**Computed density of states near the Fermi level and Fermi velocity of crystals of three elements**

The following density of states near the Fermi level and Fermi velocity of 18 crystals of three elements were calculated with GPAW 26.7.0 at the revPBE level. Before these calculations, all structures had been relaxed with PBE. The mean atomic mass is not a calculated result but follows from the formula.

\begin{tabular}{lrrrr}
\hline
crystal & structure & DOS within 0.2 eV of the Fermi level (states/eV per atom) & mean Fermi velocity (×10⁵ m/s) & mean atomic mass (u) \\
\hline
GePbC2 & R3m & 0.321 & 6.33 & 76 \\
CuAuSn2 & P-3m1 & 0.339 & 11.07 & 124 \\
HfGeN2 & P4/mmm & 0.353 & 7.03 & 70 \\
CrTlS2 & R3m & 0.367 & 2.58 & 80 \\
InAuSn & P3m1 & 0.420 & 10.46 & 144 \\
InAgSn & P3m1 & 0.438 & 9.71 & 114 \\
MnMoP2 & P-3m1 & 0.525 & 3.77 & 53 \\
InAuSb2 & P-4m2 & 0.535 & 6.31 & 139 \\
MgSiSb2 & R-3m & 0.549 & 6.96 & 74 \\
MnCrP2 & P-3m1 & 0.609 & 2.89 & 42 \\
FeCoB2 & Amm2 & 0.625 & 2.06 & 34 \\
Ti2MnOs & Heusler & 0.652 & 4.26 & 85 \\
InAuSb2 & R3m & 0.659 & 5.72 & 139 \\
FeRh2Sb & I4/mmm & 0.670 & 3.42 & 96 \\
MnCoPd2 & Pmmm & 0.805 & 3.13 & 82 \\
Fe2CoSi & P4/mmm & 0.807 & 2.03 & 50 \\
InFe2Co & P4/mmm & 0.814 & 2.41 & 71 \\
FeCoNi2 & F-43m & 1.107 & 2.25 & 58 \\
\hline
\end{tabular}

Crystals with a higher density of states near the Fermi level mostly have a lower Fermi velocity, though not without exception. InAuSb2 (R3m) and CrTlS2 go against this tendency: InAuSb2 (R3m) has the higher density of states near the Fermi level (0.659 states/eV per atom against 0.367 states/eV per atom), yet its Fermi velocity is higher (5.72 ×10⁵ m/s against 2.58 ×10⁵ m/s).

The same deviation occurs for InAuSn and GePbC2. With a density of states near the Fermi level of 0.420 states/eV per atom against 0.321 states/eV per atom, InAuSn has the higher density of states near the Fermi level, while its Fermi velocity (10.46 ×10⁵ m/s) is higher than that of GePbC2 (6.33 ×10⁵ m/s). The 3 crystals that contain tin have a mean Fermi velocity of 10.41 ×10⁵ m/s, the others one of 4.08 ×10⁵ m/s. Among these crystals, the highest Fermi velocity belongs to CuAuSn2 and the lowest Fermi velocity to Fe2CoSi.